Elastic constant C33 and transverse speed of sound of crystals of space group P6_3mc: calculated values

This table gives calculated values of the elastic constant C33 and transverse speed of sound for 15 crystals of space group P6_3mc. The calculations used r2SCAN and were carried out in VASP 6.6.1.

```
crystal    C33 (GPa)  transverse speed of sound (km/s)
SiGe             197                               4.0
SiSn             141                               3.1
SiC              579                               8.0
HgS               89                               1.4
AlGaInSb3        110                               2.3
SnC              306                               3.7
AlGaInN3         365                               4.0
Si2GeC3          548                               6.7
KSnAs             43                               2.1
Si2SnC3          480                               5.5
Ga4SbAs3         154                               2.8
MgCd2Te3          68                               1.6
KSnSb             33                               1.9
Ga4SbP3          178                               3.3
Ga4SbN3          257                               2.9
```

The elastic constant C33 and the transverse speed of sound vary largely in the same direction: a higher elastic constant C33 usually coincides with a higher transverse speed of sound. One deviation concerns HgS and KSnAs. The elastic constant C33 is higher for HgS, at 89 GPa against 43 GPa, but the transverse speed of sound of HgS, 1.4 km/s, is lower than that of KSnAs, 2.1 km/s. In the comparison of Ga4SbN3 with Ga4SbP3, the expected relation is again not observed: Ga4SbN3 shows the higher elastic constant C33 (257 GPa versus 178 GPa), and yet its transverse speed of sound of 2.9 km/s is lower than the value of 3.3 km/s for Ga4SbP3. For the crystals Ga4SbN3 257 GPa, Ga4SbP3 178 GPa, Ga4SbAs3 154 GPa, related by substitution of one element down a group of the periodic table, each step brings a decrease in the elastic constant C33.